### Computed lattice parameter a and effective electron mass of crystals of space group P3m1 that contain iodine

The table lists lattice parameter a and effective electron mass for 7 crystals of space group P3m1 that contain iodine, all calculated with PBE+D3(BJ) in Quantum ESPRESSO 7.5.

<table>
<tr><th>crystal</th><th>a (Å)</th><th>electron mass (mₑ)</th></tr>
<tr><td>Mg2IBr3</td><td>3.907</td><td>0.287</td></tr>
<tr><td>Sb2Te2ICl</td><td>4.186</td><td>0.189</td></tr>
<tr><td>Bi2Te2ICl</td><td>4.299</td><td>0.221</td></tr>
<tr><td>Li4I3Cl</td><td>4.401</td><td>0.390</td></tr>
<tr><td>Sn2I3Br</td><td>4.425</td><td>0.381</td></tr>
<tr><td>CaPb2I6</td><td>4.507</td><td>0.349</td></tr>
<tr><td>Pb2I3Br</td><td>4.521</td><td>0.398</td></tr>
</table>

The largest effective electron mass in the table belongs to Pb2I3Br (0.398 mₑ), the smallest effective electron mass to Sb2Te2ICl (0.189 mₑ). As a rule, though with exceptions, the effective electron mass is larger in crystals whose lattice parameter a is larger. An exception is CaPb2I6 against Li4I3Cl. Its lattice parameter a is larger (4.507 Å against 4.401 Å), yet its effective electron mass is smaller (0.349 mₑ against 0.390 mₑ). The 3 crystals that contain chlorine have a mean effective electron mass of 0.267 mₑ, against 0.354 mₑ for the rest.